We calculated the density and volume per atom of 10 elemental crystals with RPBE+D3 as implemented in VASP, and the values are collected in the table.

| crystal | structure | density (g/cm³) | volume per atom (Å³) |
|---|---|---|---|
| Ge | diamond | 5.1 | 23.8 |
| Mg | hcp | 1.7 | 23.4 |
| Ge | P4_32_12 | 5.6 | 21.7 |
| Au | fcc | 18.1 | 18.1 |
| Ag | fcc | 10.0 | 18.0 |
| Al | fcc | 2.8 | 16.1 |
| Si | P6/mmm | 3.1 | 14.8 |
| V | bcc | 6.6 | 12.9 |
| B | Pmmn | 2.1 | 8.5 |
| C | P6_3/mmc | 3.5 | 5.7 |

The highest density in the set belonged to Au, at 18.1 g/cm³, while Mg had the lowest density, at 1.7 g/cm³. Within this table, the volume per atom could not be predicted from the density. For all crystals, the density in g/cm³ was taken as 1.6605 times the mean atomic mass in u divided by the volume per atom in Å³.